The surface energy relative to the bulk and H2 and minimum direct gap in the following table are calculated values. They were obtained with PBEsol in GPAW for 7 films with (10-10) faces.

| crystal | crystal structure | film | surface energy against bulk and H2 (J/m²) | minimum direct gap (eV) |
|---|---|---|---|---|
| GeSn(10-10) | wurtzite | 11.2 Å, H-capped | 0.4 | 0.436 |
| Si(10-10) | P6_3/mmc | 13.3 Å, H-capped | 0.2 | 0.572 |
| Ge(10-10) | R-3 | 9.3 Å, H-capped | 0.4 | 0.799 |
| SiGe(10-10) | P6_3mc | 6.8 Å, H-capped | 0.2 | 0.944 |
| C(10-10) | P6_3/mmc | 10.8 Å, H-capped | -0.6 | 2.061 |
| SnC(10-10) | P6_3mc | 6.2 Å, H-capped | -0.2 | 2.115 |
| SiC(10-10) | wurtzite | 5.3 Å, H-capped | 0.0 | 3.391 |

In most cases, the crystals whose minimum direct gap is larger are those whose surface energy relative to the bulk and H2 is lower. Not every pair fits. Take SiC(10-10) (minimum direct gap 3.391 eV, surface energy relative to the bulk and H2 0.0 J/m²) and C(10-10) (minimum direct gap 2.061 eV, surface energy relative to the bulk and H2 -0.6 J/m²): SiC(10-10) has the larger minimum direct gap, yet its surface energy relative to the bulk and H2 is higher. The minimum direct gap ranges from 0.436 eV for GeSn(10-10) to 3.391 eV for SiC(10-10). On average, the minimum direct gap is 2.522 eV for the 3 crystals that contain carbon. For the remaining crystals it is 0.688 eV.